For 10 crystals that contain indium I have put together the volume per atom and density below. None of these numbers are measured. They come from PBEsol calculations run in Quantum ESPRESSO 7.5. Only the mean atomic mass is not a calculated value here. It is taken from the formula of each crystal.

```
crystal,structure,volume per atom (Å³),density (g/cm³),mean atomic mass (u)
Nb3In,Pm-3n,18.2,8.996,98.4
Li2InPb,Heusler,20.1,6.932,84.0
Ga3InO6,Cm,11.6,6.012,42.0
ScInCu2O4,P2/m,13.1,5.566,43.9
ScAl2In3N6,Cm,13.5,5.424,44.0
AlGaIn4As5P,Cm,25.8,5.160,80.1
Al2GaInO6,Cm,10.8,5.140,33.5
Al2GaIn2As5,C2,24.8,4.878,72.8
LiInSe2,P3m1,25.6,4.542,69.9
Li7InO4,Pmmm,11.1,2.839,18.9
```

On the whole, the volume per atom goes up with the mean atomic mass: where the mean atomic mass is higher, the volume per atom is mostly larger too. An example that does not fit is Nb3In, whose mean atomic mass of 98.4 u is higher than the 69.9 u of LiInSe2, while its volume per atom, at 18.2 Å³, is smaller than the 25.6 Å³ of LiInSe2. Averaged over the 4 crystals that contain oxygen, the volume per atom is 11.7 Å³. For the remaining crystals the mean is 21.3 Å³. Of the crystals in the table, AlGaIn4As5P has the largest volume per atom (25.8 Å³) and Al2GaInO6 the smallest volume per atom (10.8 Å³).